## Density and volume per atom of crystals of three elements: calculated values

We calculated the density and volume per atom of 9 crystals of three elements with LDA, running VASP 6.6.1, and the values are set out in the table below. The mean atomic mass listed in the table followed from the formula alone, not from the calculations.

```
crystal	structure	density (g/cm³)	volume per atom (Å³)	mean atomic mass (u)
CdSiBi2	P-4m2	8.77	26.4	139.6
WSeS	R3m	8.93	18.3	98.3
TaWC2	P-6m2	15.15	10.7	97.2
In2Cu3Ag3	Pm	10.16	15.2	93.0
CoNi3Ge8	P4/mmm	7.72	14.6	68.0
GaIn5N6	Cm	7.00	14.4	60.7
ScFeGe	P-62m	6.70	14.3	57.8
Mn3FeSi4	R3	6.42	10.8	41.6
Si4GeC3	P-43m	3.68	12.5	27.6
```

Of all the crystals listed, TaWC2 had the highest density and Si4GeC3 the lowest. In most cases, a crystal with a higher density than another also had a higher mean atomic mass. An exception was found in TaWC2 and CdSiBi2. Although the density was higher for TaWC2 (15.15 g/cm³) than for CdSiBi2 (8.77 g/cm³), the mean atomic mass of TaWC2 was lower: 97.2 u against 139.6 u. CdSiBi2 turned out less dense than TaWC2 despite its heavier atoms, because they took up more room. The volumes per atom were 26.4 Å³ and 10.7 Å³, and since density is mass over volume per atom, this accounted for the result.